## Computed layer spacing, energy above the bulk and mean nearest-neighbour distance across sheets that contain indium

Calculations with PET-OMAD-S+D3(BJ), carried out in UPET, give the layer spacing, energy above the bulk and mean nearest-neighbour distance of the 9 sheets that contain indium listed below.

| crystal | form | layer spacing (Å) | energy above the bulk (J/m²) | mean nearest-neighbour distance (Å) |
|---|---|---|---|---|
| Zn2In2S5 | 2 layers | 15.02 | 0.96 | 2.3603 |
| Al2GaInSe6 | 2 layers | 8.44 | 0.66 | 2.4197 |
| In2S3 | 2 layers | 8.68 | 0.54 | 2.5554 |
| InSe | 3 layers | 8.11 | 0.50 | 2.6253 |
| In2TeSe | 2 layers | 8.25 | 0.50 | 2.7149 |
| In8Se5S3 | 2 layers | 7.99 | 0.50 | 2.5611 |
| In3Se2S | 2 layers | 8.00 | 0.50 | 2.5685 |
| GaInS2 | 2 layers | 7.65 | 0.48 | 2.4182 |
| InS | 3 layers | 7.78 | 0.48 | 2.5082 |

Among these crystals, the largest layer spacing belongs to Zn2In2S5 (15.02 Å) and the smallest layer spacing to GaInS2 (7.65 Å). Where the energy above the bulk is higher, the layer spacing is mostly larger too. Al2GaInSe6 and In2S3 run against this tendency: the energy above the bulk of Al2GaInSe6 is higher (0.66 J/m² against 0.54 J/m²), yet its layer spacing is smaller (8.44 Å against 8.68 Å).